Results for crystals of space group P-62m: Young's modulus, transverse speed of sound, maximum zone-centre phonon frequency without LO shift and elastic constant C12

This table gives calculated values of the Young's modulus, transverse speed of sound, maximum zone-centre phonon frequency without LO shift and elastic constant C12 for 10 crystals of space group P-62m. The calculations used r2SCAN and were carried out in the unnamed code.

```
crystal	Young's modulus (GPa)	transverse speed of sound (km/s)	max. phonon at Γ, no LO shift (cm⁻¹)	C12 (GPa)
Ta2WN3	390	3.21	666.25	266.2
ThCs2F6	48	1.77	440.73	36.5
Fe6Ge2C	202	3.06	436.69	163.9
TaW2N3	504	3.53	591.10	207.0
Mg3ZnIn2	36	1.67	239.49	37.6
ThK2F6	57	2.11	445.78	37.6
ThNa2F6	66	2.13	461.28	47.0
ThRb2F6	54	1.93	442.27	36.6
Ta2VN3	479	4.05	708.97	228.9
TaMo2N3	479	4.10	601.51	184.3
```

The elastic constant C12 ranges from 36.5 GPa for ThCs2F6 to 266.2 GPa for Ta2WN3. Crystals with a higher Young's modulus generally have a higher elastic constant C12 as well, although the relation is not strict. A counterexample is provided by TaW2N3 and Ta2WN3. With a Young's modulus of 504 GPa, TaW2N3 exceeds the 390 GPa of Ta2WN3 in this respect, yet its elastic constant C12 is lower: 207.0 GPa, as opposed to 266.2 GPa for Ta2WN3. The series ThNa2F6 47.0 GPa, ThK2F6 37.6 GPa, ThRb2F6 36.6 GPa, ThCs2F6 36.5 GPa, in which one element is exchanged for heavier members of its group, shows an elastic constant C12 that decreases at each step. Taken as a group, the 4 crystals that contain tantalum reach a mean elastic constant C12 of 221.6 GPa. The mean for the rest of the table is 59.9 GPa.